# Computed band gaps of selected crystals of space group I-42m

Listed below are the calculated band gaps of 8 crystals of space group I-42m. The calculations were done with r2SCAN in VASP 6.6.1. The geometries entering these calculations come from a prior relaxation with PBEsol. The mean atomic mass is given for reference. It depends only on the formula and was not computed.

```
crystal    mean atomic mass (u)  band gap (eV)
BaHfAl2O6                  46.6            3.8
LiLaSn2O6                  47.9            2.9
NaLaSn2O6                  49.5            2.7
KLaTi2O6                   37.0            2.4
KLaSn2O6                   51.1            2.4
RbLaSn2O6                  55.8            2.2
CsLaSn2O6                  60.5            1.7
MgHg3Te4                  142.1            0.4
```

The band gap ranges from 0.4 eV for MgHg3Te4 to 3.8 eV for BaHfAl2O6. Looking down the table, one sees that the band gap mostly runs opposite to the mean atomic mass: crystals with a higher mean atomic mass usually have a smaller band gap. A comparison of LiLaSn2O6 with KLaTi2O6 runs against this tendency: LiLaSn2O6 has a higher mean atomic mass (47.9 u against 37.0 u), and yet its band gap, 2.9 eV, is larger than the 2.4 eV of KLaTi2O6.